## Computed band gap on the k-point mesh, maximum atomic spin moment, lattice parameter a and formation energy for crystals of space group Imma that contain fluorine

What follows are the calculated band gap on the k-point mesh, maximum atomic spin moment, lattice parameter a and formation energy of 7 crystals of space group Imma that contain fluorine. The method was PBE+U, and the program was VASP. Gaps under 0.1 eV are given as zero.

```
crystal    gap on the k-point mesh (eV)  max. spin moment of an atom (μB)  a (Å)  formation energy (eV/atom)
KMnPdF5                            0.52                              4.64  6.384                       -2.48
RbMnAlF6                           4.14                              4.68  7.247                       -3.45
CsFePdF5                           0.80                              3.79  6.829                       -2.36
KVFeF6                             2.26                              3.78  7.235                       -3.01
CsVCdF6                            2.62                              1.89  7.808                       -3.00
InCoCu2F7                          0.23                              2.80  7.736                       -2.02
ZnCrAg2F7                          1.74                              2.92  7.436                       -2.28
```

At the top of the maximum atomic spin moment scale sits RbMnAlF6, with 4.68 μB. At the bottom sits CsVCdF6, with 1.89 μB. There is a clear tendency here. The lattice parameter a is usually smaller when the maximum atomic spin moment is larger. The tendency does not hold for RbMnAlF6 and CsFePdF5. Of the two, RbMnAlF6 has the larger maximum atomic spin moment, at 4.68 μB compared with 3.79 μB. But its lattice parameter a of 7.247 Å is larger than the 6.829 Å of CsFePdF5.